Distance to the site's neighbours, change in volume per atom and maximum gap near the Fermi level for a set of point defects in crystals that contain silicon

Here we consider 13 point defects in crystals that contain silicon and report their distance to the site's neighbours, change in volume per atom and maximum gap near the Fermi level, which were calculated at the PBEsol level with VASP.

| crystal | crystal structure | defect | mean distance to neighbours (Å) | change in volume (%) | max. gap near the Fermi level (eV) |
|---|---|---|---|---|---|
| Si | diamond | 1.85% Sb | 2.5606 | 0.9 | 0.456 |
| Si7SnC8 | Cm | In-doped, cell of 32 atoms | 2.1407 | 2.8 | 1.745 |
| Si2GeN4 | R3m | O-doped, cell of 28 atoms | 1.9552 | 1.5 | 1.797 |
| Al2SiO5 | Pnma | F-doped, cell of 32 atoms | 1.7792 | 2.6 | 4.494 |
| Mg2SiO4 | spinel | 12.5% Ga | 1.8607 | 1.5 | 4.658 |
| ScTaSiGeO8 | I-4m2 | Zr-doped, cell of 48 atoms | 2.2081 | 1.3 | 3.840 |
| Sc2Si2O7 | Fd-3m | La-doped, cell of 44 atoms | 2.2686 | 3.3 | 3.932 |
| Si5Ge | I-4m2 | Al-doped, cell of 30 atoms | 2.4331 | 0.9 | 0.398 |
| Si5GeN8 | I-4 | Ce-doped, cell of 28 atoms | 2.1952 | 6.0 | 1.149 |
| Si2GeSnO8 | Cmm2 | 12.5% H | 2.0430 | 4.6 | 1.347 |
| SnSiO4 | Cmmm | Al-doped, cell of 24 atoms | 1.9332 | 2.0 | 2.235 |
| Si7Ge | Pmm2 | P-doped, cell of 32 atoms | 2.3323 | −1.2 | 0.353 |
| ZnCu2SiSe4 | I-4 | Bi-doped, cell of 32 atoms | 2.7224 | 3.5 | 0.319 |

The distance to the site's neighbours ranges from 1.7792 Å for F-doped Al2SiO5 to 2.7224 Å for Bi-doped ZnCu2SiSe4. The distance to the site's neighbours and the maximum gap near the Fermi level broadly move in opposite directions: where the distance to the site's neighbours is larger, the maximum gap near the Fermi level is usually smaller. Among the departures from this tendency is La-doped Sc2Si2O7. Its distance to the site's neighbours of 2.2686 Å exceeds the 2.0430 Å of Si2GeSnO8 with 12.5% H, whereas its maximum gap near the Fermi level (3.932 eV) is larger than the 1.347 eV found for Si2GeSnO8 with 12.5% H. A similar distance to the site's neighbours does not guarantee a similar maximum gap near the Fermi level. For Zr-doped ScTaSiGeO8 and Ce-doped Si5GeN8, the distances to the site's neighbours are 2.2081 Å and 2.1952 Å, while the maximum gaps near the Fermi level are 3.840 eV and 1.149 eV.